### Volume per atom and density across a set of crystals of two elements

For 10 crystals of two elements the table gives volume per atom and density. The numbers were calculated with revPBE+D3, run in VASP 6.6.1. Mean atomic mass is read off the composition, so it is not a result of the runs.

```
crystal	structure	volume per atom (Å³)	density (g/cm³)	mean atomic mass (u)
TlBi2	P6/mmm	32.63	10.6	207.45
PdBi2	C2/m	24.82	11.7	174.79
InHg	rock salt	27.27	9.6	157.70
TaSe2	CdI2 type	21.98	8.5	112.96
GaAs	zinc blende	23.21	5.2	72.32
CaNi2	cubic Laves	14.57	6.0	52.49
RhH	zinc blende	8.52	10.1	51.96
Cu2O	Pn-3m	13.27	6.0	47.70
TiO2	C2/m	11.05	4.0	26.62
Al2O3	R-3	9.03	3.8	20.39
```

A higher mean atomic mass usually comes with a larger volume per atom here, with some exceptions. Take RhH and TiO2: the mean atomic mass is higher for RhH (51.96 u against 26.62 u), but the volume per atom is smaller (8.52 Å³ against 11.05 Å³). Looking at volume per atom, the range runs from 8.52 Å³ for RhH up to 32.63 Å³ for TlBi2.